# Table of volume per atom, basal-plane Drude plasma energy and lattice parameter c for crystals of space group R-3m that contain oxygen

Each row is one of 6 crystals of space group R-3m that contain oxygen. The columns hold the volume per atom, basal-plane Drude plasma energy and lattice parameter c. We calculated them in the unnamed code with r2SCAN.

```
crystal  volume per atom (Å³)  basal-plane Drude plasma energy (eV)   c (Å)
PdRuO2                   11.5                                   5.4  19.292
CoPtO2                   10.2                                   5.9  17.801
PdRhO2                   12.0                                   4.1  18.095
Ti2CO                    10.0                                   6.6  15.127
Sc2AsO                   15.4                                   3.9  17.321
CoPdO2                   10.2                                   4.6  17.751
```

The basal-plane Drude plasma energy and the volume per atom mostly move in opposite directions here. Where the basal-plane Drude plasma energy is higher, the volume per atom is usually smaller. Compare PdRuO2 with CoPdO2. The basal-plane Drude plasma energy is 5.4 eV for PdRuO2 and 4.6 eV for CoPdO2. By the tendency, you would expect the opposite of what we find: the volume per atom of PdRuO2 is larger, 11.5 Å³ against 10.2 Å³. The highest basal-plane Drude plasma energy belongs to Ti2CO (6.6 eV). The lowest basal-plane Drude plasma energy belongs to Sc2AsO (3.9 eV).